The table below lists the density of states near the Fermi level and work function of 18 films that contain titanium, which I calculated with r2SCAN in VASP. Structural relaxation was done separately, with PBEsol, before the calculations reported here.

```
crystal,crystal structure,film,DOS within 0.2 eV of the Fermi level (states/eV per atom),work function (eV)
TiNbGe4(110),F222,6.5 Å,0.5,4.51
Ti2Ta2Nb2C3(001),C2/m,21.7 Å,0.5,4.51
TiCrSb2(11-20),P-3m1,8.1 Å,0.4,4.44
Ti2SiGe(010),P-6m2,7.0 Å,0.9,3.42
HfTiSiC(100),Pmn2_1,9.1 Å,0.6,3.39
TiW6(110),C2/m,13.0 Å,0.7,4.54
TiB(010),Pnma,6.1 Å,0.6,3.91
TiAl(11-20),WC type,10.0 Å,0.7,3.49
TiTaSi2Ge2(110),F222,8.5 Å,0.6,4.21
TiAl6Ni(010),C2/m,9.8 Å,0.5,4.28
ZrTiC2(11-20),R-3m,4.8 Å,0.5,3.65
Ti2Zn(001),–,"11 Å, Ti at the surface",1.2,3.95
TiCuRu(001),–,"9 Å, Ru at the surface",0.7,4.54
Zr2HfTiN2(010),Amm2,15.2 Å,0.7,3.31
TiIrSi2(100),–,"8 Å, Ir at the surface",0.5,4.76
HfTiN2(10-10),P-3m1,7.9 Å,0.4,4.09
ZrHfTi4N6(100),C2/m,13.8 Å,0.4,3.20
ZrHfTiN3(010),Imm2,6.7 Å,0.4,2.25
```

No crystal in the table exceeds TiIrSi2(100) in work function (4.76 eV), and none falls below ZrHfTiN3(010) (2.25 eV). There is no consistent pattern linking density of states near the Fermi level to work function among these entries. I split the table into the 4 crystals that contain zirconium and the remainder. The mean work function is 3.10 eV in the first group and 4.15 eV in the second.